Crystals that contain iron: calculated formation energy and net spin moment per atom

For 10 crystals that contain iron I calculated the formation energy and net spin moment per atom with PBE in VASP. The results are in the table that follows. I derived the mean atomic mass from each formula. It is not an output of the calculations.

```
crystal,structure,mean atomic mass (u),formation energy (eV/atom),net moment per atom (μB)
GaFe5C2,I4/mcm,46.6,0.217,1.06
Fe3C2,Pnma,38.3,0.127,0.79
Fe4Co,R-3m,56.5,-0.033,2.36
LuFe2,cubic Laves,95.6,-0.153,1.03
Fe3NiSbAs7,Pm,72.7,-0.212,0.08
Zr3Fe3B,Fd-3m,64.6,-0.221,0.73
Y10Al3Fe,P6_3/mmc,73.3,-0.223,0.00
ZrFe2,cubic Laves,67.6,-0.293,1.02
Ti5FeSn3,P6_3/mcm,72.4,-0.354,0.00
Cr3FeCoMoB4,Pm,41.0,-0.398,0.23
```

Crystals with a larger net spin moment per atom tend to have a higher formation energy as well, though not in every case. One exception is ZrFe2: its net spin moment per atom is larger than that of Fe3NiSbAs7 (1.02 μB against 0.08 μB), yet its formation energy is lower (-0.293 eV/atom against -0.212 eV/atom).